# Formation energy, volume per atom and density across crystals of three elements

Calculations with PBEsol, run in VASP 6.6.1, supply the formation energy, volume per atom and density of the 9 crystals of three elements in the table. The formula alone determines the mean atomic mass, so this column is not a calculated result.

```
crystal            mean atomic mass (u)  formation energy (eV/atom)  volume per atom (Å³)  density (g/cm³)
ScCoSi (Pnma)                     43.99                      -0.907                14.171            5.155
Rb3MnF6 (I4/mmm)                  42.53                      -2.645                18.678            3.781
Zr3Ga2Cu4 (P-62m)                 74.14                      -0.394                15.657            7.864
CoPdSi2 (Pmc2_1)                  55.38                      -0.646                12.864            7.149
GaIn3N4 (P6_3mc)                  58.78                      -0.160                14.363            6.795
ZnWSe4 (Pnc2)                     94.18                      -0.192                20.910            7.479
ScIrSb (P-62m)                   119.65                      -0.767                18.646           10.655
GaInP2 (Amm2)                     61.62                      -0.276                22.647            4.518
Zn4Te3S (Pmm2)                    84.55                      -0.468                25.551            5.495
```

- The table shows a tendency for the mean atomic mass to increase along with the density.
- One exception involves CoPdSi2 and GaInP2. Although CoPdSi2 has the higher density, with 7.149 g/cm³ against 4.518 g/cm³, its mean atomic mass of 55.38 u is lower than that of GaInP2, 61.62 u.
- GaInP2 has heavier atoms than CoPdSi2 and is still the less dense crystal. Each atom occupies 22.647 Å³ on average, compared with 12.864 Å³, and this accounts for the difference.
- Rb3MnF6 has the lowest density of the set and ScIrSb the highest, with 3.781 g/cm³ and 10.655 g/cm³.